In this experiment the longitudinal speed of sound and bulk modulus of 9 crystals of three elements were computed with PBE, and VASP was used for all runs. The table collects the results.

\begin{tabular}{lrrr}
\hline
crystal & structure & longitudinal speed of sound (km/s) & bulk modulus (GPa) \\
\hline
TaNb3Sb4 & Pmm2 & 4.7 & 128.0 \\
LiTaO3 & Cmcm & 4.3 & 69.7 \\
SrCo3O4 & Pm-3m & 5.5 & 138.6 \\
MgGa2O4 & R3m & 7.3 & 162.2 \\
NaAuHg & P-6m2 & 2.0 & 29.2 \\
K4SeS & P4/mmm & 3.8 & 17.1 \\
Al2SbAs & P-4m2 & 5.1 & 56.9 \\
AlInAu & half-Heusler & 3.5 & 77.9 \\
V2Pb2O7 & Fd-3m & 5.8 & 152.8 \\
\hline
\end{tabular}

The bulk modulus spans from 17.1 GPa for K4SeS to 162.2 GPa for MgGa2O4. The bulk modulus and the longitudinal speed of sound move mostly in the same direction: a higher bulk modulus usually goes with a higher longitudinal speed of sound. The tendency does not hold for AlInAu compared with Al2SbAs. With 77.9 GPa its bulk modulus is higher than the 56.9 GPa of Al2SbAs, while its longitudinal speed of sound of 3.5 km/s is lower than 5.1 km/s. The 4 crystals that contain oxygen have a mean bulk modulus of 130.8 GPa, the others one of 61.8 GPa.